Films with (111) faces: work function and surface energy

Listed are 11 films with (111) faces. For each, work function and surface energy were calculated with PBE, using CP2K.

| crystal | crystal structure | film | work function (eV) | surface energy (J/m²) |
|---|---|---|---|---|
| Cs2WCl6(111) | Fm-3m | 12.2 Å | 3.8 | 0.07 |
| LaSn3(111) | Cu3Au type | 11.1 Å | 3.6 | 0.44 |
| La3Ga(111) | Cu3Au type | 14.3 Å | 3.0 | 0.71 |
| Ag2Ru(111) | antifluorite | 3.6 Å | 4.5 | 0.79 |
| LaPd3(111) | Cu3Au type | 12.2 Å | 3.5 | 1.09 |
| Pd3Sn(111) | Cu3Au type | 7.0 Å | 4.6 | 1.10 |
| LiPd3(111) | Cu3Au type | 4.5 Å | 4.8 | 1.21 |
| Zr3Al(111) | Cu3Au type | 10.1 Å | 4.2 | 1.72 |
| Fe3Pt(111) | Cu3Au type | 8.6 Å | 4.5 | 1.99 |
| Rh(111) | fcc | 4.4 Å | 4.9 | 2.03 |
| TaRu3(111) | Cu3Au type | 6.7 Å | 4.9 | 2.42 |

Surface energy is almost equal for LaPd3(111) (1.09 J/m²) and Pd3Sn(111) (1.10 J/m²), whereas work function is 3.5 eV and 4.6 eV respectively. In most cases, the higher the surface energy, the larger the work function. One exception: surface energy is 0.71 J/m² for La3Ga(111) and 0.07 J/m² for Cs2WCl6(111), while work function is 3.0 eV for La3Ga(111) and 3.8 eV for Cs2WCl6(111), so the work function of La3Ga(111) is smaller despite its higher surface energy.